For 8 point defects in crystals that contain gallium, the table gives the change in volume per atom, maximum gap near the Fermi level and distance to the site's neighbours as obtained from PBEsol calculations carried out with VASP.

```
crystal      crystal structure                                                             defect  change in volume (%)  max. gap near the Fermi level (eV)  mean distance to neighbours (Å)
Al5GaN6                     R3                                                            16.7% C                  3.01                                2.73                             1.97
AlGa2N3                     Cm                                                             25% Mg                  1.78                                2.43                             2.04
Al2Ga3N5                    Cm                                                            6.67% O                  0.93                                2.25                             2.00
GaAlP2                      Pm                                                           12.5% Zn                 -0.37                                1.34                             2.34
AlGaAsP                   P3m1                                         Si-doped, cell of 32 atoms                 -0.29                                0.75                             2.36
RbGaSbH                   P3m1                                         Bi-doped, cell of 36 atoms                  0.57                                0.58                             2.75
AlGa2Sb3                 I-4m2  Zn-doped, −1% biaxial strain in the (001) plane, cell of 30 atoms                 -0.35                                0.47                             2.60
Al3GaIn2Sb6                 Cm                                                           16.7% Te                  2.28                                0.22                             2.85
```

The largest maximum gap near the Fermi level in the table belongs to Al5GaN6 with 16.7% C (2.73 eV), the smallest to Al3GaIn2Sb6 with 16.7% Te (0.22 eV). If the crystals are compared in pairs, the one with the larger distance to the site's neighbours mostly has the smaller maximum gap near the Fermi level. The trend does not hold for AlGa2N3 with 25% Mg and Al2Ga3N5 with 6.67% O. With 2.04 Å, AlGa2N3 with 25% Mg has the larger distance to the site's neighbours (against 2.00 Å for Al2Ga3N5 with 6.67% O), but its maximum gap near the Fermi level is larger: 2.43 eV against 2.25 eV. The 3 crystals that contain nitrogen have a mean maximum gap near the Fermi level of 2.47 eV, compared with 0.67 eV for the rest.